For each of 9 point defects in crystals that contain silicon, the table gives the change in volume per atom, maximum gap near the Fermi level, substitution energy and distance to the site's neighbours as calculated with LDA in VASP 6.6.1.

```
crystal    crystal structure                      defect  change in volume (%)  max. gap near the Fermi level (eV)  substitution energy (eV)  mean distance to neighbours (Å)
SiGe                   P-3m1  Pb-doped, cell of 32 atoms                  2.12                               0.223                      1.41                            2.570
Si2Ge                   P3m1  Bi-doped, cell of 36 atoms                  1.67                               0.298                      1.64                            2.633
SiC                     P3m1   N-doped, cell of 40 atoms                 -0.55                               1.468                     -0.89                            1.910
TiSiO4                  Cmmm  Ga-doped, cell of 24 atoms                 -0.32                               1.661                      5.17                            1.952
Si3N4                   P31c  Ce-doped, cell of 28 atoms                  5.92                               1.849                      2.76                            2.144
Mg2SiGeN4                 Pc   S-doped, cell of 32 atoms                  4.46                               2.630                      3.39                            2.335
Si5GeN8                  I-4  Ga-doped, cell of 28 atoms                  1.93                               3.349                      2.85                            1.908
SiGeO4               P-42_1m   B-doped, cell of 24 atoms                 -0.70                               3.594                      2.17                            1.936
La2Si3O9              P6_3/m  Al-doped, cell of 28 atoms                 -0.40                               4.447                      2.49                            1.752
```

As a tendency, a larger distance to the site's neighbours goes with a smaller maximum gap near the Fermi level. S-doped Mg2SiGeN4 and N-doped SiC run against this: S-doped Mg2SiGeN4 has the larger distance to the site's neighbours (2.335 Å against 1.910 Å), yet its maximum gap near the Fermi level is larger, 2.630 eV against 1.468 eV. Only neutral defects are considered, with atoms exchanged with the pure elements.